Lattice parameter a and density of states near the Fermi level, computed for crystals of space group Pm-3m that contain carbon

Listed here are 14 crystals of space group Pm-3m that contain carbon with their lattice parameter a and density of states near the Fermi level. The values come from calculations with LDA, run in GPAW.

```
crystal,a (Å),DOS within 0.2 eV of the Fermi level (states/eV per atom)
Ta3InC,4.270,1.323
NbC,4.303,1.010
MgNi3C,3.733,0.837
ScAg3C,4.250,0.820
ZrV3C4,4.247,0.533
NbV3C4,4.193,0.528
Sc3PbC,4.456,0.486
HfNb3CN3,4.391,0.442
Y3PbC,4.805,0.425
Lu3PbC,4.659,0.393
HfTa3CN3,4.388,0.379
Sc3AlC,4.423,0.263
Sc3InC,4.450,0.154
Lu3InC,4.661,0.151
```

In most cases, a crystal whose lattice parameter a is larger has a lower density of states near the Fermi level. Compared with NbV3C4, NbC has a larger lattice parameter a, 4.303 Å against 4.193 Å. Even so, its density of states near the Fermi level of 1.010 states/eV per atom is higher than that of NbV3C4, 0.528 states/eV per atom.

Between MgNi3C, at 3.733 Å, and Y3PbC, at 4.805 Å, lie all other lattice parameters a of the table. Split by whether they contain lead, the crystals give mean lattice parameters a of 4.640 Å for the 3 that do and 4.301 Å for the others. Similar lattice parameter a does not imply similar density of states near the Fermi level: Ta3InC (4.270 Å, 1.323 states/eV per atom) and ZrV3C4 (4.247 Å, 0.533 states/eV per atom) show this.